Calculated maximum shift of a host atom and outward shift of the neighbours of point defects in crystals that contain silicon

For 8 point defects in crystals that contain silicon, the maximum shift of a host atom and outward shift of the neighbours given here were obtained from r2SCAN calculations carried out with GPAW.

| crystal | crystal structure | defect | max. shift of a host atom (Å) | mean outward shift of neighbours (Å) |
|---|---|---|---|---|
| Si3Ge3Sn2 | Pm | Sn vacancy (site 1 of 2), cell of 31 atoms | 1.2 | -0.5 |
| Hf3Si3P8 | C2 | P-on-Si antisite (4-fold site), cell of 28 atoms | 0.1 | -0.1 |
| SiGe7 | R3m | Ge vacancy (site 2 of 7), cell of 31 atoms | 0.4 | -0.2 |
| Si15Ge | Amm2 | Si vacancy (site 4 of 8), cell of 31 atoms | 0.1 | -0.1 |
| NiSi2 | fluorite | Ni vacancy, cell of 23 atoms | 0.2 | -0.1 |
| SiC | wurtzite | C-on-Si antisite, cell of 36 atoms | 0.2 | -0.2 |
| SiGe3O8 | Immm | O vacancy (site 2 of 3), cell of 35 atoms | 0.6 | -0.2 |
| Si9Ge | Cm | Ge-on-Si antisite (site 1 of 9), cell of 30 atoms | 0.0 | 0.0 |

In general, a larger maximum shift of a host atom goes along with a smaller outward shift of the neighbours in this set.